## Volumes per atom across crystals that contain iridium

Using UPET 0.3.1 and PET-OMat-S, the volumes per atom were calculated for 8 crystals that contain iridium, as listed in the table below. Keep in mind that the mean atomic mass comes straight from the formula, not from the calculations.

| crystal | structure | volume per atom (Å³) | mean atomic mass (u) |
|---|---|---|---|
| TiIr4Mo | F-43m | 15.85 | 152.12 |
| Sc2ZnIr | Heusler | 17.62 | 86.88 |
| PtIrSi4 | P4/mmm | 15.88 | 83.27 |
| Pd3IrSi4 | Pm | 14.92 | 77.98 |
| Al2CoIr | P2_1 | 13.34 | 76.28 |
| V2NiIrSi2 | R3m | 14.80 | 68.16 |
| ZrV2IrSi4 | Pm | 14.55 | 62.21 |
| NiIrSi4 | C2/m | 14.52 | 60.54 |

Crystals with a higher mean atomic mass mostly have a larger volume per atom as well. Al2CoIr and ZrV2IrSi4 go against this: Al2CoIr has a mean atomic mass of 76.28 u and ZrV2IrSi4 one of 62.21 u, but the volume per atom is 13.34 Å³ for Al2CoIr and 14.55 Å³ for ZrV2IrSi4, so that of Al2CoIr is smaller. Sc2ZnIr has the largest volume per atom in the table, at 17.62 Å³, and Al2CoIr the smallest, at 13.34 Å³.